Below are 6 films with (0001) faces that contain nitrogen. For each one, the table shows the electron affinity and ionisation energy that come out of our PBE+D3(BJ) calculations in VASP 6.6.1. We take the crystal structures as relaxed beforehand with PBEsol, and compute everything here on top of them.

| crystal | crystal structure | film | electron affinity (eV) | ionisation energy (eV) |
|---|---|---|---|---|
| Si15Sb2N18(0001) | – | 7 Å, Sb at the surface | 3.7 | 5.2 |
| Si3N4(0001) | – | 7 Å, N at the surface | 3.8 | 5.8 |
| Si15As2N18(0001) | – | 7 Å, As at the surface | 4.2 | 5.3 |
| Si15P2N18(0001) | – | 7 Å, P at the surface | 4.3 | 5.8 |
| Sn3N4(0001) | P6_3/m | 3.4 Å | 4.8 | 6.1 |
| Ge3N4(0001) | P6_3/m | 4.6 Å | 5.6 | 6.1 |

When the electron affinity goes up, the ionisation energy mostly goes up with it. Not every pair follows it. Si15As2N18(0001) has an electron affinity of 4.2 eV and Si3N4(0001) one of 3.8 eV, but the ionisation energy of Si15As2N18(0001) is 5.3 eV, which is lower than the 5.8 eV of Si3N4(0001).